Outward shift of the neighbours, maximum shift of a host atom and defect formation energy across a set of tungsten vacancies

The table lists the outward shift of the neighbours, maximum shift of a host atom and defect formation energy of 10 tungsten vacancies, all calculated with PBE+D3(BJ) in VASP 6.6.1.

```
crystal,crystal structure,defect,mean outward shift of neighbours (Å),max. shift of a host atom (Å),defect formation energy (eV)
WTeSe,P-6m2,"W vacancy (next to 6 Te), cell of 23 atoms",-0.12,0.134,2.43
W4Se3S5,Pm,"W vacancy (site 2 of 4), cell of 23 atoms",-0.03,0.490,4.78
W2TeSe3,P3m1,"W vacancy (next to 6 Se), cell of 23 atoms",-0.02,0.045,4.76
W2SeS3,Pmn2_1,"W vacancy (next to 3 S and 3 Se), cell of 23 atoms",-0.02,0.455,5.24
WSe2,P6_3/mmc,"W vacancy, +2.4% biaxial strain in the (0001) plane, cell of 23 atoms",-0.02,0.048,3.14
WMoTeSe3,P3m1,"W vacancy (next to 6 Se), cell of 35 atoms",0.01,0.064,4.81
W3MoSe7S,P3m1,"W vacancy (site 3 of 3), cell of 35 atoms",0.01,0.130,5.19
TaW2MoSe8,Pmm2,"W vacancy (site 1 of 2), cell of 23 atoms",0.02,0.117,3.54
WS2,P6_3/mmc,"W vacancy, +2.4% biaxial strain in the (0001) plane, cell of 23 atoms",0.03,0.084,6.31
NbWS4,Pmmn,"W vacancy, cell of 23 atoms",0.07,0.122,5.43
```

The outward shift of the neighbours ranges from -0.12 Å for the W vacancy in WTeSe to 0.07 Å for the W vacancy in NbWS4. In general, a larger outward shift of the neighbours goes with a higher defect formation energy in this table. An exception is the W vacancy in TaW2MoSe8 against the W vacancy in W2SeS3: the W vacancy in TaW2MoSe8 has the larger outward shift of the neighbours of the two (0.02 Å against -0.02 Å), yet its defect formation energy of 3.54 eV is lower than that of the W vacancy in W2SeS3 (5.24 eV). Also at odds with the tendency are the W vacancy in WSe2 and the W vacancy in W4Se3S5. With -0.02 Å against -0.03 Å, the W vacancy in WSe2 has the larger outward shift of the neighbours, while its defect formation energy is lower (3.14 eV compared with 4.78 eV for the W vacancy in W4Se3S5). On average, the outward shift of the neighbours is -0.04 Å for the 3 crystals that contain tellurium and 0.01 Å for the rest.

The defects are neutral, and their energies are for atoms exchanged with the pure elements.